Using VASP with PBEsol, we computed the formation energy and minimum direct gap of 18 crystals that contain silver, and the table reports the results.

| crystal | structure | formation energy (eV/atom) | minimum direct gap (eV) |
|---|---|---|---|
| NaAgH2O2 | P2_12_12 | -0.9507 | 2.3 |
| K3Ag3As2 | R-3m | -0.3324 | 1.1 |
| K2AgF3 | P-3m1 | -2.0882 | 2.0 |
| RbAgS | P4/nmm | -0.6075 | 0.6 |
| ZnAg2O4 | I4_1/a | -0.4414 | 0.9 |
| LuTa4AgO12 | P-1 | -2.7959 | 2.5 |
| AgBi2S3Br | P2_1/m | -0.4193 | 1.3 |
| Al5GaAg6O12 | P-31m | -1.9367 | 1.5 |
| K2Ag2SiGeO6 | C2 | -1.5898 | 1.4 |
| KAgTe | P4/nmm | -0.5924 | 0.7 |
| KAgSiO3 | C2/c | -1.8452 | 1.6 |
| NaTaNbAgO6 | R3 | -2.3144 | 2.8 |
| AgBiTe2 | R3m | 0.0400 | 0.7 |
| Ag3Br2Cl | P-6m2 | -0.3665 | 0.7 |
| AgBiF4 | Cmmm | -1.8268 | 1.5 |
| In2CoAg3O6 | C2/m | -0.9901 | 0.6 |
| YAgSeO | I4_1md | -1.5093 | 2.3 |
| AgPO3 | R3m | -1.2343 | 1.3 |

Crystals with a higher formation energy tend to have a smaller minimum direct gap, although the trend is not strict. An example that departs from the trend is K3Ag3As2. Its formation energy of -0.3324 eV/atom lies above the -0.9901 eV/atom of In2CoAg3O6, yet its minimum direct gap is larger: 1.1 eV against 0.6 eV. Averaged over the 10 crystals that contain oxygen, the minimum direct gap is 1.7 eV. For the remaining crystals, the average is 1.1 eV.